### Maximum gap near the Fermi level and maximum atomic spin moment across point defects in crystals that contain tin

Below you'll find 12 point defects in crystals that contain tin with their maximum gap near the Fermi level and maximum atomic spin moment. These are calculated values. The method was PBEsol, run in GPAW.

| crystal | crystal structure | defect | max. gap near the Fermi level (eV) | max. spin moment of an atom (μB) |
|---|---|---|---|---|
| MgZnSn2O6 | R3 | Cu-doped, cell of 40 atoms | 0.72 | 0.63 |
| HfGeSn2O8 | Immm | Sn vacancy, cell of 23 atoms | 1.11 | 0.54 |
| ZrHf2SnO8 | Pmmm | Hf vacancy (site 2 of 2), cell of 23 atoms | 1.98 | 0.46 |
| MgZnGeSnO6 | R3 | Ag-doped, cell of 40 atoms | 1.06 | 0.43 |
| GeSnO4 | Cmmm | F interstitial, cell of 25 atoms | 1.07 | 0.42 |
| TiSnO4 | Pmn2_1 | Sn vacancy, cell of 23 atoms | 1.91 | 0.40 |
| SiGeSn2O8 | I-4 | Sn vacancy (8-fold site), cell of 23 atoms | 1.45 | 0.33 |
| K4SnTe4 | P-43m | 12.5% As | 0.42 | 0.27 |
| SnO2 | – | 4.17% P, sheet | 1.64 | 0.25 |
| Zn2GeSnO6 | R3 | Ge vacancy, cell of 39 atoms | 1.50 | 0.22 |
| SiGe2Sn3N8 | Pm | 6.25% C | 0.46 | 0.22 |
| SnSiO4 | Cmmm | B-doped, cell of 24 atoms | 1.73 | 0.21 |

The maximum gap near the Fermi level of the Hf vacancy in ZrHf2SnO8 is the largest here, 1.98 eV. The maximum gap near the Fermi level of K4SnTe4 with 12.5% As is the smallest, 0.42 eV. In this set, the maximum atomic spin moment doesn't follow the maximum gap near the Fermi level in any clear direction.